Results for crystals that contain silicon: density and mean nearest-neighbour distance

Below you will find density and mean nearest-neighbour distance of 14 crystals that contain silicon. The numbers come from r2SCAN calculations run in the unnamed plane-wave code. Mean atomic mass is listed for reference only. It comes from the formula, not from the calculations.

| crystal | mean atomic mass (u) | density (g/cm³) | mean nearest-neighbour distance (Å) |
|---|---|---|---|
| Si3GeSeN4O (P1) | 30.79 | 3.922 | 1.77 |
| Hf2SiN4 (P-3m1) | 63.01 | 7.815 | 1.88 |
| Co3NiSi8 (Cmmm) | 38.35 | 5.065 | 2.29 |
| Co3Ru2Si10 (R-3m) | 43.99 | 5.441 | 2.33 |
| Ni2PdPtSi4 (Pm) | 66.40 | 8.194 | 2.33 |
| PtRhSi (half-Heusler) | 108.69 | 12.200 | 2.43 |
| VMo4Si2Ge (I4/mcm) | 70.44 | 8.232 | 2.52 |
| LaNi2SiSn (I4mm) | 80.62 | 7.248 | 2.52 |
| TiSiGe (P2/c) | 49.53 | 5.524 | 2.55 |
| SiGe4SnPb2 (Amm2) | 106.46 | 6.275 | 2.56 |
| NbMoSi (P-62m) | 72.31 | 7.815 | 2.56 |
| Zr4Si3Ge5 (Cm) | 67.69 | 6.354 | 2.63 |
| HfTiSi (P-62m) | 84.81 | 8.232 | 2.65 |
| MoSiSn (P3_212) | 80.92 | 8.177 | 2.73 |

In most cases a higher mean atomic mass goes along with a larger mean nearest-neighbour distance. Compare PtRhSi with Zr4Si3Ge5: PtRhSi has the higher mean atomic mass, 108.69 u against 67.69 u, and still its mean nearest-neighbour distance is smaller, 2.43 Å against 2.63 Å. The mean nearest-neighbour distance is largest for MoSiSn, at 2.73 Å, and smallest for Si3GeSeN4O, at 1.77 Å.